Calculated with PBEsol in VASP 6.6.1, the mean nearest-neighbour distance, surface energy, density of states near the Fermi level and work function of 10 films with (111) faces are collected in the table below.

| crystal | crystal structure | film | mean nearest-neighbour distance (Å) | surface energy (J/m²) | DOS within 0.2 eV of the Fermi level (states/eV per atom) | work function (eV) |
|---|---|---|---|---|---|---|
| Fe3Ni(111) | Cu3Au type | 6.0 Å | 2.4512 | 2.55 | 1.157 | 5.06 |
| Fe(111) | bcc | 10.5 Å | 2.3512 | 3.19 | 1.168 | 4.07 |
| Cu(111) | fcc | 16.4 Å | 2.5123 | 1.58 | 0.309 | 4.94 |
| Ti2Ni(111) | antifluorite | 16.7 Å | 2.4829 | 1.57 | 1.723 | 3.02 |
| Ag(111) | fcc | 11.7 Å | 2.8645 | 0.96 | 0.276 | 4.65 |
| HgPt3(111) | Cu3Au type | 9.2 Å | 2.7720 | 1.26 | 1.054 | 5.28 |
| In(111) | bcc | 6.4 Å | 3.1517 | 0.46 | 0.508 | 4.01 |
| Ni(111) | fcc | 8.0 Å | 2.4276 | 2.29 | 1.763 | 5.22 |
| Ni3Si(111) | Cu3Au type | 6.0 Å | 2.4238 | 2.20 | 1.012 | 5.03 |
| Te(111) | Pm-3m | 3.6 Å | 2.8166 | 0.56 | 0.796 | 4.08 |

The density of states near the Fermi level and the mean nearest-neighbour distance tend to move in opposite directions: crystals with a higher density of states near the Fermi level mostly show a smaller mean nearest-neighbour distance. An exception is Ti2Ni(111) against Ni3Si(111): Ti2Ni(111) has the higher density of states near the Fermi level of the two (1.723 states/eV per atom against 1.012 states/eV per atom), yet its mean nearest-neighbour distance of 2.4829 Å is larger than that of Ni3Si(111) (2.4238 Å). Of the entries, 4 contain nickel, and their mean density of states near the Fermi level is 1.414 states/eV per atom, compared with 0.685 states/eV per atom for the remaining crystals.